Using PBEsol within VASP, we calculated the maximum gap near the Fermi level, distance to the site's neighbours and change in volume per atom of 6 indium-doped crystals that contain selenium. The results are collected in the table.

| crystal | crystal structure | defect | max. gap near the Fermi level (eV) | mean distance to neighbours (Å) | change in volume (%) |
|---|---|---|---|---|---|
| MgSe | zinc blende | In-doped, cell of 54 atoms | 2.045 | 2.7293 | 1.032 |
| HfZnCu2Se4 | I-4 | In-doped, cell of 32 atoms | 0.600 | 2.7135 | 1.737 |
| ZnSe | wurtzite | In-doped, cell of 36 atoms | 1.042 | 2.6843 | 2.446 |
| Al2CdSe4 | I4_1/amd | In-doped, cell of 28 atoms | 0.889 | 2.6250 | 0.989 |
| Cd2SeS | P3m1 | In-doped, cell of 36 atoms | 0.510 | 2.5807 | 0.986 |
| CaSeO4 | I4_1/a | In-doped, cell of 24 atoms | 1.044 | 2.3635 | -0.983 |

The distance to the site's neighbours ranges from 2.3635 Å for In-doped CaSeO4 to 2.7293 Å for In-doped MgSe. Crystals with a larger distance to the site's neighbours tend to have a larger change in volume per atom. One departure from the trend concerns In-doped MgSe and In-doped ZnSe: the distance to the site's neighbours of In-doped MgSe is larger (2.7293 Å versus 2.6843 Å), yet its change in volume per atom (1.032 %) is smaller than that of In-doped ZnSe (2.446 %).